We calculated the mean nearest-neighbour distance, bulk modulus, minimum optical phonon frequency and maximum zone-centre phonon frequency without LO shift for 14 crystals that contain phosphorus using PBEsol in VASP, and the results are gathered in the table.

```
crystal	structure	mean nearest-neighbour distance (Å)	bulk modulus (GPa)	min. optical phonon at Γ (cm⁻¹)	max. phonon at Γ, no LO shift (cm⁻¹)
In5As4P	I-4	2.5949	57.69	58.3	302
AlIn3P4	I-42m	2.4405	71.48	71.1	414
Li2AlPTe	P4/mmm	2.5270	46.68	-43.0	445
Ga4SbAs2P	Pm	2.4340	66.57	46.2	338
In3P2N	P3m1	2.3527	77.06	44.9	491
Ga2InAsP2	I-4m2	2.4175	72.65	70.0	347
Al4PN3	P3m1	1.9485	151.15	97.9	746
Ga6Sb3AsP2	P3m1	2.4729	61.75	30.5	349
Al2GaInP4	P-42m	2.3920	80.73	75.8	423
TaNb2P3	Cc	2.5147	208.84	129.9	417
In6AsP5	P3m1	2.5508	64.87	33.7	328
BaZn2P2	I4/mmm	2.6361	62.29	71.5	301
GaIn3P4	P-4m2	2.4816	70.43	57.4	342
Al4SbAs2P	I-4	2.4461	69.87	87.4	390
```

At 208.84 GPa, TaNb2P3 tops the table in bulk modulus, while Li2AlPTe sits at the bottom with 46.68 GPa. There is a general tendency for a higher bulk modulus to go with a smaller mean nearest-neighbour distance. Do not expect it to hold for every pair. Compare TaNb2P3 with Ga4SbAs2P. The bulk modulus is 208.84 GPa for TaNb2P3 and 66.57 GPa for Ga4SbAs2P, so TaNb2P3 has the higher bulk modulus. Even so, its mean nearest-neighbour distance is larger: 2.5147 Å against 2.4340 Å. The same kind of exception appears for BaZn2P2 and Li2AlPTe. The bulk modulus of BaZn2P2 is higher (62.29 GPa against 46.68 GPa for Li2AlPTe), and still its mean nearest-neighbour distance is larger, with 2.6361 Å compared with 2.5270 Å. The phonon frequencies below follow the usual convention, with imaginary values printed as negative numbers. Their presence means this form of the structure is not stable.